Calculated distance to the site's neighbours and change in volume per atom for point defects in crystals that contain iodine

Calculated distance to the site's neighbours and change in volume per atom of 9 point defects in crystals that contain iodine. Method PET-OMat-S, program UPET.

```
crystal,crystal structure,defect,mean distance to neighbours (Å),change in volume (%)
Hg2PI,R3m,25% Se,2.8065,3.2
CsCu2I3,Cmcm,"Se-doped, cell of 24 atoms",2.2911,-1.1
Ba2I2O,Ibam,25% Te,3.8446,-1.3
Cs4HI2F,Cmmm,"Cl-doped, cell of 32 atoms",3.3199,2.3
Cd2As3I,C2/c,25% Se,2.6831,-2.6
MgScSe2I,I-4m2,"Zr-doped, cell of 25 atoms",2.5666,-0.1
K3I2Cl,P-3m1,"S-doped, cell of 24 atoms",3.2911,-1.8
Sr2TlAsI2,P-6m2,"Cd-doped, +0.75% biaxial strain in the (0001) plane, cell of 24 atoms",3.7281,1.1
BaNa4S2I2,P4/mmm,25% Te,3.6637,-0.6
```

Of all entries, Ba2I2O with 25% Te has the largest distance to the site's neighbours and Se-doped CsCu2I3 the smallest distance to the site's neighbours, with 3.8446 Å and 2.2911 Å. In this table, distance to the site's neighbours does not follow change in volume per atom in any clear way.